Results for crystals that contain hydrogen: density and band gap

Below are density and band gap for 18 crystals that contain hydrogen. These are calculated values, obtained with r2SCAN in the unnamed plane-wave code. Mean atomic mass comes from the chemical formula, not from the calculations.

| crystal | mean atomic mass (u) | density (g/cm³) | band gap (eV) |
|---|---|---|---|
| KH3F4 (R-3c) | 14.76 | 2.17 | 8.6 |
| H7NF4 (R3c) | 8.09 | 1.63 | 8.3 |
| B5H9 (I4mm) | 4.51 | 0.75 | 6.1 |
| H7ClO3 (Cc) | 8.23 | 1.44 | 5.9 |
| MgH2 (I4_1/amd) | 8.77 | 1.30 | 4.1 |
| LiH (rock salt) | 3.97 | 0.82 | 3.6 |
| Ba2MgH6 (P-3m1) | 33.89 | 3.99 | 3.4 |
| CsH (P6_3/mmc) | 66.96 | 2.84 | 3.2 |
| Mg2FeH6 (Fm-3m) | 12.28 | 2.85 | 2.5 |
| Nb3Au2H (I-4m2) | 112.28 | 12.05 | 0.0 |
| AlH2O2 (P-3m1) | 12.20 | 2.38 | 0.0 |
| ZrH3 (Cu3Au type) | 23.56 | 5.19 | 0.0 |
| Nb2H3 (P-3m1) | 37.77 | 7.17 | 0.0 |
| TiH (rock salt) | 24.44 | 4.46 | 0.0 |
| Ti4H3 (P-42m) | 27.78 | 4.16 | 0.0 |
| SrAl2H2 (P-3m1) | 28.72 | 2.85 | 0.0 |
| Y2GeH2 (P-3m1) | 50.49 | 4.73 | 0.0 |
| NbH2 (P6_3/mmc) | 31.64 | 6.66 | 0.0 |

Nb3Au2H and B5H9 mark the two ends of the density range. The value is 12.05 g/cm³ for Nb3Au2H and 0.75 g/cm³ for B5H9. The mean atomic mass and the density tend to increase together in this table.

The tendency does not hold for CsH and ZrH3. Here CsH has the higher mean atomic mass, 66.96 u against 23.56 u, but a lower density, 2.84 g/cm³ against 5.19 g/cm³. Density equals mean atomic mass over volume per atom. For CsH the mass is larger, but the volume per atom is also larger: 39.2 Å³ compared with 7.5 Å³ for ZrH3. The volume wins, so CsH is less dense. Averaged over the 3 crystals that contain niobium, the density is 8.63 g/cm³. Over the remaining crystals it is 2.77 g/cm³.